Calculated density and band gap for crystals that contain oxygen

For 8 crystals that contain oxygen, we calculated the density and band gap with PBEsol, using VASP 6.6.1. The results are given below.

| crystal | structure | density (g/cm³) | band gap (eV) |
|---|---|---|---|
| Ca2Cu3O5 | Immm | 5.245 | 0.00 |
| CaV4O8 | R-3m | 3.967 | 0.00 |
| MgZn2Cd3O6 | P3m1 | 5.819 | 0.00 |
| Mg2NbO3 | P-3m1 | 5.445 | 0.00 |
| RbKLa2Mg4O8 | I4/mmm | 4.374 | 0.96 |
| YAlIn2O6 | R3 | 6.110 | 2.31 |
| HfPbO3 | P6_3/mmc | 10.001 | 2.95 |
| YTaO4 | I4_1/a | 7.631 | 4.30 |

The highest density in the set belongs to HfPbO3, at 10.001 g/cm³, while CaV4O8 has the lowest density, at 3.967 g/cm³. The density mostly increases together with the band gap. Compared with MgZn2Cd3O6, RbKLa2Mg4O8 has a larger band gap (0.96 eV against 0.00 eV) but a lower density (4.374 g/cm³ against 5.819 g/cm³), contrary to the trend.